The table lists the mean nearest-neighbour distance, density, effective hole mass and effective electron mass of 16 crystals of four elements, calculated with PBE in VASP.

| crystal | structure | mean nearest-neighbour distance (Å) | density (g/cm³) | hole mass (mₑ) | electron mass (mₑ) |
|---|---|---|---|---|---|
| LaYCr2O6 | P4/mmm | 2.079 | 6.18 | 1.814 | 0.61 |
| Cd3HgSeS3 | Pm | 2.585 | 5.43 | 0.181 | 0.06 |
| Li3Ta2NbO9 | P-3m1 | 2.055 | 5.50 | 1.760 | 0.42 |
| Nb2SbO7F | Amm2 | 1.957 | 5.31 | 1.870 | 0.52 |
| ZnGeAsP | I2_12_12_1 | 2.404 | 4.61 | 0.101 | 0.04 |
| Ba2LaNbS6 | C2/m | 2.644 | 4.23 | 1.436 | 0.49 |
| YScTa2O8 | I-4 | 1.962 | 7.24 | 1.964 | 2.80 |
| AlAuAsI | R3m | 2.508 | 6.22 | 0.238 | 0.11 |
| TiTaGaO6 | P4_2nm | 1.983 | 6.59 | 1.904 | 1.03 |
| Na3Li4AgSe4 | P-43m | 2.771 | 3.25 | 0.591 | 0.22 |
| AlGa5In2O12 | P1 | 1.906 | 5.66 | 3.485 | 0.23 |
| Cd4TeSe2S | Cm | 2.654 | 5.24 | 0.158 | 0.06 |
| Zn2InAgSe4 | I-42m | 2.540 | 5.31 | 0.128 | 0.05 |
| TaNbAl2O8 | Cm | 1.877 | 5.23 | 2.946 | 1.55 |
| NaScSn2O6 | I-42m | 2.132 | 5.34 | 1.098 | 0.32 |
| Ca2Mg4Bi3As | Cm | 2.902 | 5.06 | 0.111 | 0.05 |

In most cases the effective hole mass is larger where the effective electron mass is larger. LaYCr2O6 deviates from this trend: its effective electron mass (0.61 mₑ) exceeds that of AlGa5In2O12 (0.23 mₑ), yet its effective hole mass (1.814 mₑ) is smaller than that of AlGa5In2O12 (3.485 mₑ). The largest effective hole mass is found for AlGa5In2O12, the smallest effective hole mass for ZnGeAsP.

These calculations do not establish whether all of these crystals can be synthesised. Some are known only as computed structures.